Here we collect 11 films with (110) faces that contain silicon together with their net spin moment per atom and work function. Every value was calculated with PBEsol, using VASP.

\begin{tabular}{lrrrr}
\hline
crystal & crystal structure & film & net moment per atom (μB) & work function (eV) \\
\hline
MnFePdSi(110) & F-43m & 8.2 Å & 1.16 & 4.75 \\
FeCo2Si(110) & Heusler & 3.9 Å & 1.24 & 4.86 \\
VNiSi(110) & half-Heusler & 5.7 Å & 0.09 & 4.72 \\
Co3Pt2Si(110) & – & 11 Å, Si at the surface & 0.79 & 4.63 \\
FeNi2SiGe2(110) & – & 8 Å, Fe at the surface & 0.51 & 4.61 \\
HfCoSi(110) & half-Heusler & 8.1 Å & 0.00 & 3.82 \\
MnCdCoSi(110) & P4mm & 3.9 Å & 0.95 & 4.62 \\
MnCo2Si(110) & Heusler & 3.9 Å & 1.12 & 4.73 \\
V2Ni3Pt3Si3Ge(110) & – & 7 Å, V at the surface & 0.17 & 4.85 \\
VPtSi(110) & half-Heusler & 6.1 Å & 0.24 & 4.73 \\
CoNiSi2(110) & Pmm2 & 4.3 Å & 0.00 & 4.99 \\
\hline
\end{tabular}

Of all the crystals in the table, CoNiSi2(110) has the largest work function, 4.99 eV, and HfCoSi(110) the smallest, 3.82 eV. The work function and the net spin moment per atom do not appear to be related in any clear way here. Although MnFePdSi(110) and VPtSi(110) are nearly equal in work function, at 4.75 eV and 4.73 eV, they differ clearly in net spin moment per atom, at 1.16 μB and 0.24 μB.